Point defects in crystals that contain tantalum: density of states near the Fermi level, substitution energy and change in volume per atom

The table below lists density of states near the Fermi level, substitution energy and change in volume per atom for 15 point defects in crystals that contain tantalum, all calculated with PBEsol in VASP.

| crystal | crystal structure | defect | DOS within 0.4 eV of the Fermi level (states/eV per atom) | substitution energy (eV) | change in volume (%) |
|---|---|---|---|---|---|
| TiTaAlC | P-3m1 | In-doped, cell of 32 atoms | 0.317 | 0.3 | 1.0 |
| TaCo6Mo | P4/mmm | Ti-doped, cell of 32 atoms | 0.957 | −0.3 | −0.7 |
| TiTaWN3 | P3m1 | O-doped, cell of 24 atoms | 0.275 | 0.1 | 0.4 |
| Ta4NbC5 | R-3m | Si-doped, cell of 40 atoms | 0.321 | 3.6 | 2.5 |
| TaBiSN2 | P-6m2 | Cd-doped, cell of 30 atoms | 0.226 | −0.1 | −1.3 |
| ScTaN2 | P6_3/mmc | Y-doped, cell of 32 atoms | 0.046 | 1.1 | 1.6 |
| TiTaAl6 | Cmmm | Sn-doped, cell of 32 atoms | 0.294 | 0.8 | 1.4 |
| TaWMo2 | Heusler | Fe-doped, cell of 32 atoms | 0.528 | 0.5 | −0.9 |
| TaWMoN3 | P3m1 | C-doped, cell of 24 atoms | 0.428 | −0.1 | 0.1 |
| TaMoN2 | P3m1 | Nb-doped, cell of 32 atoms | 0.304 | −1.4 | 0.5 |
| TaAl5CuMo | P4/mmm | Ga-doped, cell of 32 atoms | 0.361 | 0.1 | −0.1 |
| HfTa4NbC6 | P2/m | B-doped, cell of 24 atoms | 0.306 | 0.0 | 0.7 |
| TaMo3N4 | P-6m2 | Bi-doped, cell of 32 atoms | 0.385 | 7.6 | 2.7 |
| Ta2C | CdI2 type | Ti-doped, cell of 27 atoms | 0.332 | −0.1 | −0.3 |
| TaNbN2 | Pmm2 | Se-doped, cell of 24 atoms | 0.118 | 5.1 | 5.3 |

Crystals with a larger change in volume per atom tend to have a higher substitution energy as well. Against the trend, Nb-doped TaMoN2 combines a larger change in volume per atom than Fe-doped TaWMo2 (0.5 % versus −0.9 %) with a lower substitution energy (−1.4 eV versus 0.5 eV). The 3 crystals that contain niobium have a mean change in volume per atom of 2.8 %. The others average 0.4 %.